I calculated the work function and density of states near the Fermi level for 15 films with (100) faces with PBEsol, using CP2K 2026.2, and put the results in the table below. The structures themselves come from an earlier relaxation with r2SCAN, not with the method used here.

```
crystal,crystal structure,film,work function (eV),DOS within 0.2 eV of the Fermi level (states/eV per atom)
TaNbSe8(100),P422,17.6 Å,5.32,0.313
NiIrSi2(100),Pmn2_1,5.2 Å,4.98,0.440
CoPtSiGe(100),Pmn2_1,3.5 Å,4.70,0.653
NiPdSiGe(100),Pmn2_1,10.0 Å,4.69,0.348
PdPtSiGe(100),Pmn2_1,7.2 Å,4.67,0.385
Ti2NiIrSi2(100),Pmn2_1,3.7 Å,4.65,1.008
Hf2Al3(100),Fdd2,4.7 Å,4.63,0.793
HfCo4Ge6(100),I-42m,9.2 Å,4.52,0.688
PdRuSiGe(100),P2_1,9.6 Å,4.40,0.371
Nb5W2(100),I4/mmm,6.4 Å,3.96,1.180
Ti3Al2Ga(100),C2/m,12.6 Å,3.87,1.086
Nb2Ni(100),I4/mcm,9.2 Å,3.75,1.228
Y2Ni2Ge(100),Immm,8.2 Å,3.61,0.741
SrCu2As2(100),I4/mmm,8.3 Å,3.51,0.285
NaAlGe(100),P4/nmm,12.4 Å,3.45,0.097
```

The work function ranges from 3.45 eV for NaAlGe(100) up to 5.32 eV for TaNbSe8(100). The work function and the density of states near the Fermi level don't appear to be related in any obvious way here. With 4.69 eV and 4.65 eV, NiPdSiGe(100) and Ti2NiIrSi2(100) are almost level in work function. Their density of states near the Fermi level is another matter: 0.348 states/eV per atom against 1.008 states/eV per atom.